The following data cover 11 crystals that contain germanium. Their minimum direct gaps were calculated with r2SCAN+D3(BJ), using GPAW 26.7.0. The geometries were taken from an earlier relaxation with PBEsol. The mean atomic mass requires no calculation, being determined by the formula.

```
crystal          minimum direct gap (eV)  mean atomic mass (u)
GeSiC2 (R3m)                        3.12                  31.2
Ge2SiN4 (I-42d)                     3.27                  32.8
SiGeO4 (P6_3)                       5.18                  27.5
MgGeN2 (I-42d)                      3.21                  31.2
SiGeSn2 (R3m)                       0.24                  84.5
ZnGeP2 (I-42d)                      1.61                  50.0
GeC (R-3m)                          1.96                  42.3
ZnGeN2 (I-42d)                      2.08                  41.5
SiGe3O8 (Immm)                      2.97                  31.2
ZnCdGe2O6 (R3)                      2.71                  41.9
GeO2 (P3_221)                       4.15                  34.9
```

Crystals with a higher mean atomic mass tend to have a smaller minimum direct gap. Compare GeO2 with GeSiC2: the mean atomic mass is 34.9 u for GeO2 and 31.2 u for GeSiC2, so higher for GeO2, whereas the minimum direct gap of GeO2, 4.15 eV, is larger than that of GeSiC2, 3.12 eV. Another exception is found for Ge2SiN4 and SiGe3O8. Of the two, Ge2SiN4 has the higher mean atomic mass, at 32.8 u against 31.2 u, but its minimum direct gap (3.27 eV) is larger than that of SiGe3O8 (2.97 eV). For the 4 crystals that contain oxygen, the minimum direct gap averages 3.75 eV. The remaining entries average 2.21 eV. At 5.18 eV, the minimum direct gap of SiGeO4 is the largest in the table. The minimum direct gap of SiGeSn2, at 0.24 eV, is the smallest.